### Net spin moments per atom computed for crystals that contain manganese

I calculated the net spin moments per atom of 16 crystals that contain manganese with PBE+U, using GPAW, and the values are collected in the table below. I should mention that the geometries were relaxed beforehand with PBE. I added the mean atomic mass for comparison, but it comes straight from the formula rather than from the calculations.

| crystal | net moment per atom (μB) | mean atomic mass (u) |
|---|---|---|
| MgMnSe2 (P-3m1) | 1.250 | 59.30 |
| Sr2MnO4 (I4/mmm) | 0.000 | 42.02 |
| MnZnCl4 (Cmmm) | 0.833 | 43.69 |
| Mg2TiMnO6 (P4/mmm) | 0.313 | 24.74 |
| MnCd3O4 (P4/mmm) | 0.000 | 57.02 |
| MnSO4 (Cmcm) | 0.833 | 25.17 |
| MnCu2SnO4 (I-42m) | 0.612 | 45.59 |
| LiMnPO4 (Fdd2) | 0.714 | 22.41 |
| MnFe2O4 (spinel) | 2.120 | 32.95 |
| Sr2HfMnO6 (P4/mmm) | 0.328 | 50.47 |
| YMn2O4 (C2/c) | 1.286 | 37.54 |
| MnSe2O6 (P2_1/c) | 0.333 | 34.32 |
| MgMnS2 (Cm) | 1.250 | 35.84 |
| YMn2O4 (I4_1/a) | 1.001 | 37.54 |
| ZrMn2SnO6 (R3) | 0.000 | 41.58 |
| MgMnO2 (Cm) | 1.250 | 27.81 |

Take Sr2HfMnO6 and MnSe2O6: the net spin moment per atom hardly differs (0.328 μB against 0.333 μB), while the mean atomic mass goes from 50.47 u to 34.32 u. As far as I can tell, knowing the net spin moment per atom of a crystal in this set tells you little about its mean atomic mass.